Calculated density, volume per atom and formation energy of crystals that contain titanium

Given below are density, volume per atom and formation energy of 10 crystals that contain titanium, as calculated with PET-MAD-S 1.6 using UPET. Mean atomic masses are taken from the formulas, not from the calculations.

| crystal | mean atomic mass (u) | density (g/cm³) | volume per atom (Å³) | formation energy (eV/atom) |
|---|---|---|---|---|
| Ti2Al2CN (Imm2) | 29.3 | 3.99 | 12.18 | -0.6813 |
| TiNb3N4 (Imm2) | 47.8 | 7.48 | 10.62 | -1.5001 |
| TiNbV2Si4 (Pmmm) | 44.4 | 5.32 | 13.85 | -0.3367 |
| TiTaAlC (R3m) | 67.0 | 7.92 | 14.04 | -0.7163 |
| TiRu2 (I4_1/amd) | 83.3 | 9.66 | 14.32 | -0.3139 |
| TiNbN2 (I4_1/amd) | 42.2 | 6.90 | 10.15 | -1.5735 |
| Ti3W3Sb2 (R32) | 117.3 | 11.65 | 16.73 | -0.1755 |
| HfTi (Cm) | 113.2 | 9.36 | 20.08 | 0.0465 |
| TiNbV2Si4 (Pmm2) | 44.4 | 5.19 | 14.21 | -0.3448 |
| Ti3Ir (Pm-3n) | 84.0 | 8.91 | 15.65 | -0.6432 |

The largest volume per atom is found for HfTi (20.08 Å³), the smallest for TiNbN2 (10.15 Å³). Where the volume per atom is larger, the mean atomic mass is usually higher as well.

The trend is not followed by TiNbV2Si4 (Pmmm) and TiNb3N4. The volume per atom of TiNbV2Si4 (Pmmm) is larger (13.85 Å³, against 10.62 Å³ for TiNb3N4), while the mean atomic mass of TiNbV2Si4 (Pmmm), at 44.4 u, is lower than the 47.8 u of TiNb3N4. With almost equal volume per atom, 14.32 Å³ for TiRu2 and 14.21 Å³ for TiNbV2Si4 (Pmm2), the two still differ clearly in mean atomic mass (83.3 u and 44.4 u).

These calculations do not establish that every crystal listed can be made. Some of them exist only on paper.